**The density and formation energy of crystals that contain cadmium**

We calculated the density and formation energy of 7 crystals that contain cadmium using PBE+SOC as implemented in SIESTA 5.4.2. The table below collects the values.

```
crystal                    density (g/cm³)  formation energy (eV/atom)
MgZn2CdS4 (Pm)                       3.622                     -0.9280
CaCdAsI (Pmm2)                       3.718                     -0.7936
Cs2CdHgCl6 (Fm-3m)                   4.276                     -1.5703
SrCd (CsCl type)                     5.066                     -0.3630
CsCdF3 (cubic perovskite)            5.458                     -2.7041
Cs2CdHgF6 (Fm-3m)                    5.919                     -2.4353
Cs2CdHgH6 (Fm-3m)                    6.021                     -0.1030
```

The densities did not follow the formation energies in any evident way.

Calculations of this kind did not show whether all of these crystals could actually be made, and some of them existed only on paper.